Using SIESTA with AM05, we computed the minimum direct gap, ionisation energy, mean nearest-neighbour distance and surface energy for a set of 8 films that contain oxygen, listed in the table that follows.

| crystal | crystal structure | film | minimum direct gap (eV) | ionisation energy (eV) | mean nearest-neighbour distance (Å) | surface energy (J/m²) |
|---|---|---|---|---|---|---|
| BaO(110) | rock salt | 5.9 Å | 0.985 | 1.70 | 2.664 | 1.13 |
| Cu2O(111) | Pn-3m | 9.8 Å | 0.602 | 4.90 | 1.836 | 0.95 |
| NbCuO3(100) | C2/m | 5.1 Å | 1.925 | 6.19 | 1.842 | 0.28 |
| TiSnO4(100) | I-4m2 | 5.8 Å | 2.250 | 6.32 | 1.930 | 0.65 |
| YNbO4(001) | P2/c | 7.9 Å | 3.565 | 6.92 | 1.939 | 0.96 |
| RbReO4(001) | I4_1/a | 6.5 Å | 4.287 | 7.24 | 1.945 | 0.12 |
| GeO2(0001) | P3_221 | 9.5 Å | 3.446 | 8.13 | 1.763 | 0.64 |
| SiO2(0001) | P3_121 | 10.9 Å | 3.828 | 8.43 | 1.610 | 2.43 |

Crystals with a higher ionisation energy mostly have a larger minimum direct gap as well, though the trend is not strict. Compare Cu2O(111) with BaO(110): the ionisation energy is higher for Cu2O(111) (4.90 eV against 1.70 eV), while the minimum direct gap is smaller (0.602 eV against 0.985 eV).